The table lists the density of states near the Fermi level and defect formation energy of 13 point defects in crystals that contain silicon, calculated with PBEsol in GPAW 26.7.0.

| crystal | crystal structure | defect | DOS within 0.4 eV of the Fermi level (states/eV per atom) | defect formation energy (eV) |
|---|---|---|---|---|
| NiSi | P2_13 | Ni-on-Si antisite, cell of 32 atoms | 0.34 | −2.32 |
| Si2GeC | R3m | Si-on-Ge antisite (site 1 of 2), cell of 32 atoms | 0.20 | −0.31 |
| CoNiSi4 | Pmmn | Co-on-Ni antisite, cell of 24 atoms | 0.23 | −0.28 |
| Si3GeSnC3 | P3m1 | Sn-on-Ge antisite, cell of 32 atoms | 0.14 | 0.66 |
| Si | I4_1/amd | H interstitial, cell of 33 atoms | 0.37 | 0.76 |
| TaSi2 | P6_422 | H interstitial, cell of 28 atoms | 0.30 | 0.78 |
| MoSi2 | I4/mmm | H interstitial, cell of 28 atoms | 0.15 | 1.20 |
| SiP2 | Pa-3 | Si-on-P antisite, cell of 24 atoms | 0.19 | 1.63 |
| VSiC2 | P6_3mc | C vacancy (next to 3 Si and 1 V), cell of 31 atoms | 0.55 | 1.80 |
| TiSi2 | Fddd | Ti-on-Si antisite, cell of 36 atoms | 0.43 | 3.13 |
| Si6GeC5 | Cm | C-on-Si antisite (site 3 of 6), cell of 36 atoms | 0.09 | 3.15 |
| WSiC2 | P3m1 | Cu interstitial, cell of 37 atoms | 0.31 | 3.67 |
| TaSiC2 | P6_3mc | Ta vacancy, cell of 31 atoms | 0.27 | 3.82 |

The density of states near the Fermi level does not follow the defect formation energy in any clear way for these crystals. A mean density of states near the Fermi level of 0.14 states/eV per atom is found for the 3 crystals that contain germanium, against 0.31 states/eV per atom for all other entries. For the Ti-on-Si antisite in TiSi2 the defect formation energy is 3.13 eV and for the C-on-Si antisite in Si6GeC5 it is 3.15 eV, almost the same. Their density of states near the Fermi level, at 0.43 states/eV per atom and 0.09 states/eV per atom, is clearly different. Defect energies here are for neutral defects, with atoms exchanged with the pure elements.